Calculated volume per atom, density and formation energy of crystals of space group Cmmm

The table below lists the volume per atom, density and formation energy of 10 crystals of space group Cmmm, as calculated with MACE-MPA-0 in MACE. The column of mean atomic masses is derived from the formulas and not from the calculations.

| crystal | mean atomic mass (u) | volume per atom (Å³) | density (g/cm³) | formation energy (eV/atom) |
|---|---|---|---|---|
| CuIr | 127.9 | 13.659 | 15.55 | 0.1886 |
| ZrV3N4 | 37.5 | 9.515 | 6.55 | -1.1423 |
| NbSi3O8 | 25.4 | 9.188 | 4.60 | -2.0031 |
| FeNi3 | 58.0 | 11.180 | 8.61 | -0.0298 |
| CoRu | 80.0 | 12.998 | 10.22 | 0.3937 |
| NbW | 138.4 | 17.007 | 13.51 | -0.0496 |
| LaTaO4 | 64.0 | 14.992 | 7.09 | -3.2083 |
| NbGaO4 | 37.8 | 11.390 | 5.51 | -2.3845 |
| Sr3Ti2SnO9 | 41.4 | 12.750 | 5.39 | -2.9691 |
| TaRe | 183.6 | 16.325 | 18.67 | -0.2003 |

- On the whole, crystals with a higher mean atomic mass also have a larger volume per atom.
- The tendency does not hold in every case. Compare CuIr and LaTaO4: the former has the higher mean atomic mass (127.9 u against 64.0 u), but its volume per atom is smaller (13.659 Å³ against 14.992 Å³).
- Of the crystals in the table, NbW has the largest volume per atom, at 17.007 Å³, and NbSi3O8 the smallest, at 9.188 Å³.